For 10 elemental crystals, the density and volume per atom given here come from PBEsol+D4 calculations run in VASP 6.6.1.

```
crystal,density (g/cm³),volume per atom (Å³)
Fe (bcc),8.7,10.64
W (Pm-3n),19.4,15.77
Au (fcc),19.6,16.67
Au (bcc),19.6,16.73
Ge (I4_1/amd),6.7,17.95
Ge (P4_32_12),6.0,20.00
Sn (I4_1/amd),7.5,26.19
Hf (diamond),9.0,33.07
I (Fmmm),6.1,34.78
Ba (fcc),4.0,57.59
```

Where the volume per atom is larger, the density is mostly lower. Au (bcc) and Fe go against this tendency: Au (bcc) has the larger volume per atom (16.73 Å³ against 10.64 Å³), yet its density is higher (19.6 g/cm³ against 8.7 g/cm³). Au (bcc) packs its atoms less tightly than Fe, yet it is denser. The mean atomic mass of 197.0 u, against 55.8 u for Fe, explains this, because density is mass per atom divided by volume per atom.